**Calculated density and mean nearest-neighbour distance of crystals of two elements**

Calculations with PBE+D3 in SIESTA were performed for 13 crystals of two elements, and the resulting density and mean nearest-neighbour distance are collected in the table below. The values of the mean atomic mass follow directly from the chemical formula and are not calculated results.

```
crystal             mean atomic mass (u)  density (g/cm³)  mean nearest-neighbour distance (Å)
BeS (zinc blende)                   20.5            2.415                               2.0931
CO2 (P4_12_12)                      14.7            3.194                               1.3841
MgSe (wurtzite)                     51.6            3.239                               2.5798
AsF5 (I4/m)                         28.3            3.409                               1.7903
AlAs (wurtzite)                     51.0            3.595                               2.4795
ZnP2 (I4_122)                       42.4            3.783                               2.3006
GaP (wurtzite)                      50.3            4.012                               2.3805
LiI (rock salt)                     66.9            4.197                               2.9806
CdTe (wurtzite)                    120.0            5.697                               2.8310
TeSe (C2)                          103.3            5.793                               2.7208
CdF2 (fluorite)                     50.1            6.131                               2.3651
CdO (zinc blende)                   64.2            6.269                               2.2271
HgTe (zinc blende)                 164.1            7.549                               2.8620
```

In this set, the density is highest for HgTe and lowest for BeS, with values of 7.549 g/cm³ and 2.415 g/cm³. For most entries, a higher density is accompanied by a higher mean atomic mass. An exception is found in ZnP2 and MgSe: ZnP2 has the higher density of the two (3.783 g/cm³ against 3.239 g/cm³), yet its mean atomic mass is lower than that of MgSe (42.4 u against 51.6 u). Heavier atoms would by themselves give MgSe the higher density. The volume per atom of MgSe, 26.5 Å³, is however sufficiently above that of ZnP2, 18.6 Å³, that MgSe is the less dense crystal, as follows from density being mean atomic mass divided by volume per atom. Averaged over the 3 crystals that contain tellurium, the density is 6.346 g/cm³, and averaged over the others, 4.024 g/cm³.